# Calculated electron affinity, band gap and surface energy for films with (110) faces

Below you find the electron affinity, band gap and surface energy of 13 films with (110) faces. None of these values were measured. They were calculated with LDA in GPAW 26.7.0.

\begin{tabular}{lrrrrr}
\hline
crystal & crystal structure & film & electron affinity (eV) & band gap (eV) & surface energy (J/m²) \\
\hline
RbBr(110) & CsCl type & 22.4 Å & 1.71 & 3.7 & 0.2 \\
Sc2Si2O7(110) & C2/m & 10.1 Å & 3.25 & 4.3 & 1.2 \\
Ta2O5(110) & Cmmm & 3.7 Å & 4.23 & 2.8 & 0.8 \\
InAlN2(110) & I-42d & 8.2 Å & 4.53 & 1.0 & 2.1 \\
CdO(110) & zinc blende & 7.1 Å & 5.51 & 0.5 & 1.0 \\
BeSe(110) & zinc blende & 3.6 Å & 3.19 & 3.3 & 0.6 \\
CdF2(110) & fluorite & 5.6 Å & 4.63 & 2.8 & 0.8 \\
MgO(110) & zinc blende & 8.0 Å & 2.90 & 2.9 & 1.6 \\
CsCl(110) & CsCl type & 14.0 Å & 1.11 & 4.6 & 0.2 \\
GaP(110) & zinc blende & 11.5 Å & 4.52 & 1.0 & 1.0 \\
InSb(110) & zinc blende & 9.1 Å & 4.07 & 0.7 & 0.5 \\
AgInTe2(110) & I-42d & 6.7 Å & 4.71 & 0.7 & 0.4 \\
CdSe(110) & rock salt & 4.0 Å & 4.62 & 0.7 & 0.5 \\
\hline
\end{tabular}

The electron affinity is largest for CdO(110). Its value is 5.51 eV. The electron affinity is smallest for CsCl(110). Its value is 1.11 eV. A pattern appears when we sort by band gap. As the band gap becomes larger, the electron affinity mostly becomes smaller. Some crystals may break the pattern. Take CdF2(110) and InSb(110) as a counterexample. Their band gap values are 2.8 eV and 0.7 eV. Their electron affinity values are 4.63 eV and 4.07 eV. So CdF2(110) has the larger band gap, but its electron affinity is larger. The table contains 3 crystals that contain cadmium. For these, the mean electron affinity comes to 4.92 eV. For all others it comes to 3.42 eV.